# Calculated values of formation energy and effective hole mass for crystals that contain zirconium

Using PBE in VASP, we calculated the formation energy and effective hole mass of 13 crystals that contain zirconium, which the table below summarizes. The mean atomic mass is not a calculated result but follows directly from the chemical formula.

| crystal | structure | formation energy (eV/atom) | mean atomic mass (u) | hole mass (mₑ) |
|---|---|---|---|---|
| ZrHf3S8 | Pmm2 | -1.308 | 73.60 | 0.39 |
| ZrHfS3O | Immm | -1.800 | 63.65 | 0.38 |
| SrZr2PbO6 | I-42m | -2.901 | 57.33 | 1.92 |
| Sr2ZrPbO6 | Amm2 | -2.446 | 56.97 | 1.19 |
| ZrWO5 | Pmm2 | -2.541 | 50.72 | 2.46 |
| SrZr2SnO6 | Pmm2 | -2.876 | 48.48 | 1.67 |
| ZrTiSn2O6 | P4mm | -2.376 | 47.25 | 0.54 |
| Sr2ZrO4 | Pbam | -3.125 | 47.21 | 1.41 |
| Zr2HfGeO8 | I-4 | -3.024 | 46.80 | 2.00 |
| ZrHfSiGeO8 | I-4 | -2.830 | 41.54 | 1.52 |
| ZrTiGe2O6 | P4mm | -2.241 | 38.03 | 0.72 |
| ZrTiO4 | Pmn2_1 | -3.192 | 33.85 | 2.08 |
| Li4ZrS3O | Cmc2_1 | -1.620 | 25.68 | 1.22 |

The effective hole mass is largest for ZrWO5 (2.46 mₑ) and smallest for ZrHfS3O (0.38 mₑ). Crystals with a higher formation energy tend to have a smaller effective hole mass. The trend does not hold for ZrWO5 and Sr2ZrO4. Although the formation energy of ZrWO5 is higher (-2.541 eV/atom compared with -3.125 eV/atom), its effective hole mass is larger, at 2.46 mₑ against 1.41 mₑ. Crystals that contain sulfur, 3 in number, have a mean effective hole mass of 0.66 mₑ, whereas the others have one of 1.55 mₑ.